### Crystals of space group P4mm that contain platinum: density and lattice parameter a

The table lists 7 crystals of space group P4mm that contain platinum with their density and lattice parameter a, calculated with PET-OMAD-S in UPET. The mean atomic mass requires no calculation beyond the formula.

| crystal | mean atomic mass (u) | density (g/cm³) | a (Å) |
|---|---|---|---|
| CuPt | 129.31 | 16.26 | 2.7126 |
| TiCuPtW | 122.58 | 14.04 | 3.2049 |
| TiAlPt2 | 116.25 | 12.48 | 3.3910 |
| AlAg2Pt2As | 117.97 | 11.65 | 3.9623 |
| Al3PtRhIr | 95.19 | 11.60 | 2.9167 |
| Y2Zn2AuPt | 116.77 | 10.13 | 3.5615 |
| Al3NiPtRh | 72.94 | 9.27 | 2.9079 |

The density does not follow the lattice parameter a in any clear way here.